Results for crystals of space group P3m1: band gaps

Calculated values of band gaps follow for 8 crystals of space group P3m1. Method: rSCAN. Program: GPAW. Crystal structures were relaxed with r2SCAN before these calculations. Mean atomic mass is taken from the formula rather than calculated.

```
crystal	band gap (eV)	mean atomic mass (u)
LuYO3	4.8	62.4
AlInAsP	1.7	61.9
SiGe2	0.7	57.8
Si3Ge	0.6	39.2
AlInSbP	0.4	73.6
Al3BiSbAs	0.3	81.1
Al2PN	0.0	24.7
AlInBiP	0.0	95.4
```

No clear pattern links the band gap to the mean atomic mass among these crystals. In the series AlInAsP 1.7 eV, AlInSbP 0.4 eV, AlInBiP 0.0 eV, one element moves down a group and the band gap falls at each step.